This table holds the calculated net spin moments per atom of 8 crystals with the Heusler structure. The calculations were done in GPAW at the PBE level. The atomic positions and cell shapes were relaxed with PBEsol first. The column with the mean atomic mass needs no calculation, since the formula alone determines it.

| crystal | mean atomic mass (u) | net moment per atom (μB) |
|---|---|---|
| AlFe2W | 80.6 | 0.221 |
| CrAlFe2 | 47.7 | 0.241 |
| TiFeCo2 | 55.4 | 1.292 |
| FeCoPd2 | 81.9 | 1.397 |
| FeCoPt2 | 126.2 | 1.405 |
| FeCoNi2 | 58.0 | 1.423 |
| Cr2CoRh | 66.5 | 1.474 |
| Fe2CoRh | 68.4 | 2.135 |

The largest net spin moment per atom in the table belongs to Fe2CoRh, with 2.135 μB, and the smallest to AlFe2W, with 0.221 μB. If you sort the crystals by mean atomic mass, the net spin moment per atom does not rise or fall in any clear pattern. Stepping down the group in FeCoNi2 1.423 μB, FeCoPd2 1.397 μB, FeCoPt2 1.405 μB, the net spin moment per atom goes up at some steps and down at others.